Band gaps of crystals with the rock-salt structure: calculated values

The table lists the calculated band gaps of 6 crystals with the rock-salt structure, obtained at the revPBE level with FLEUR. The atomic positions and cells came from an earlier relaxation with PBE. No calculation was needed for the mean atomic mass, which followed from each formula.

| crystal | band gap (eV) | mean atomic mass (u) |
|---|---|---|
| CaO | 3.74 | 28 |
| CaS | 2.48 | 36 |
| CaSe | 2.17 | 60 |
| CaTe | 1.64 | 84 |
| LaN | 0.00 | 76 |
| YS | 0.00 | 60 |

The series CaO 3.74 eV, CaS 2.48 eV, CaSe 2.17 eV, CaTe 1.64 eV replaced one element by the next one down its group, and the band gap dropped with each step. The mean atomic mass and the band gap tended to move in opposite directions in this table. The tendency did not hold for CaTe and YS. Although CaTe had the higher mean atomic mass, 84 u against 60 u, its band gap was larger (1.64 eV against 0.00 eV).